**Computed formation energy and elastic constant C11 of selected crystals with the half-Heusler structure**

Listed here are the formation energy and elastic constant C11 of 11 crystals with the half-Heusler structure, as obtained from SevenNet-0 calculations run in SevenNet 0.13.0.

| crystal | formation energy (eV/atom) | C11 (GPa) |
|---|---|---|
| KInPd | −0.0888 | 60 |
| HfAgSn | 0.2037 | 84 |
| AlInCu | −0.0181 | 96 |
| ScHF | −1.8557 | 62 |
| KInRh | 0.2539 | 81 |
| AlCuAu | −0.1401 | 107 |
| ZrCoAs | −0.7813 | 206 |
| HfNiSn | 0.2223 | 179 |
| TiCoSb | 0.0240 | 166 |
| AlInAu | −0.2871 | 91 |
| KNaO | −1.0727 | 82 |

Of the crystals in the table, KInRh has the highest formation energy (0.2539 eV/atom) and ScHF the lowest (−1.8557 eV/atom). For this set of crystals, the formation energy and the elastic constant C11 appear to vary independently of each other.